## Point defects in crystals that contain chlorine: calculated change in volume per atom, substitution energy and distance to the site's neighbours

The entries of the following table give the change in volume per atom, substitution energy and distance to the site's neighbours of 20 point defects in crystals that contain chlorine, as computed with PBEsol in the unnamed plane-wave code.

| crystal | crystal structure | defect | change in volume (%) | substitution energy (eV) | mean distance to neighbours (Å) |
|---|---|---|---|---|---|
| Ca2NCl | R-3m | O-doped, cell of 28 atoms | -1.46 | -2.60 | 2.45 |
| Li5NCl2 | R-3m | O-doped, cell of 32 atoms | 0.21 | -2.14 | 2.10 |
| KClO3 | P2_1/m | Se-doped, cell of 40 atoms | 1.06 | -1.09 | 1.67 |
| Cs2TeCl6 | Fm-3m | In-doped, cell of 36 atoms | -1.45 | -0.82 | 2.53 |
| ScCu2N2Cl | P-6m2 | Zr-doped, cell of 24 atoms | 0.90 | -0.56 | 2.24 |
| AgCl | rock salt | Au-doped, cell of 32 atoms | 1.22 | 1.11 | 2.78 |
| NbVAs2Cl2 | P2/m | Ru-doped, cell of 24 atoms | -2.97 | 1.28 | 2.45 |
| LiAgTcCl6 | R3 | Zn-doped, cell of 36 atoms | 0.80 | 1.30 | 2.45 |
| Ag5PS4Cl2 | Amm2 | As-doped, cell of 36 atoms | 0.74 | 1.49 | 2.25 |
| Li4FeCuCl8 | C2/m | Zn-doped, cell of 28 atoms | 0.63 | 1.74 | 2.45 |
| Sc7Cl10 | C2/m | P-doped, cell of 34 atoms | 2.44 | 2.65 | 2.45 |
| K3I2Cl | P-3m1 | Te-doped, cell of 24 atoms | -0.07 | 2.78 | 3.49 |
| Ac2BrClO2 | P4mm | Se-doped, cell of 24 atoms | 0.99 | 3.08 | 3.61 |
| K4Br3Cl | Im-3m | S-doped, cell of 32 atoms | -0.69 | 3.11 | 3.33 |
| Cs3Rb3IBr2Cl3 | Cmm2 | Te-doped, cell of 36 atoms | 1.01 | 3.12 | 3.91 |
| Cs5RbCl6 | P-3m1 | O-doped, cell of 36 atoms | -1.84 | 3.16 | 3.20 |
| CsHClF | Ima2 | S-doped, cell of 32 atoms | -1.18 | 3.20 | 1.71 |
| SrCl2 | fluorite | Lu-doped, cell of 48 atoms | -1.35 | 3.36 | 2.83 |
| LiCl | rock salt | Zn-doped, cell of 54 atoms | 1.66 | 3.94 | 2.67 |
| PbClF | Pmmn | Se-doped, −2% biaxial strain in the (100) plane, cell of 24 atoms | 4.85 | 5.44 | 2.80 |

The two ends of the range in change in volume per atom are marked by Se-doped PbClF, with 4.85 %, and by Ru-doped NbVAs2Cl2, with -2.97 %. Within this set, the change in volume per atom of a crystal gives little indication of its substitution energy.

The defects are neutral, and their energies refer to atoms exchanged with the pure elements.